Here are the elastic constant C12, elastic constant C33 and longitudinal speed of sound I calculated for 9 crystals of space group R-3, using PET-OMAD-S as implemented in UPET 0.3.1.

<table>
<tr><th>crystal</th><th>C12 (GPa)</th><th>C33 (GPa)</th><th>longitudinal speed of sound (km/s)</th></tr>
<tr><td>CaMgSi2O6</td><td>90.1</td><td>236.33</td><td>8.921</td></tr>
<tr><td>MgNiO3</td><td>133.3</td><td>245.12</td><td>7.917</td></tr>
<tr><td>CaMgC2O6</td><td>70.5</td><td>106.84</td><td>7.271</td></tr>
<tr><td>Si</td><td>56.1</td><td>165.97</td><td>7.217</td></tr>
<tr><td>CaMgGe2O6</td><td>84.0</td><td>174.95</td><td>6.932</td></tr>
<tr><td>MoTe3O12</td><td>26.5</td><td>160.07</td><td>6.263</td></tr>
<tr><td>Ge</td><td>39.0</td><td>92.91</td><td>4.262</td></tr>
<tr><td>Li2TaNbSe6</td><td>7.3</td><td>104.84</td><td>3.880</td></tr>
<tr><td>LiW6Se8</td><td>25.1</td><td>132.39</td><td>3.037</td></tr>
</table>

The highest longitudinal speed of sound belongs to CaMgSi2O6 and the lowest longitudinal speed of sound belongs to LiW6Se8, with values of 8.921 km/s and 3.037 km/s. The elastic constant C12 follows the longitudinal speed of sound fairly well, in the sense that crystals whose longitudinal speed of sound is higher mostly have a higher elastic constant C12 too. CaMgSi2O6 and MgNiO3 go against the trend. With a longitudinal speed of sound of 8.921 km/s, CaMgSi2O6 lies above MgNiO3 at 7.917 km/s, while its elastic constant C12 is lower, at 90.1 GPa against 133.3 GPa.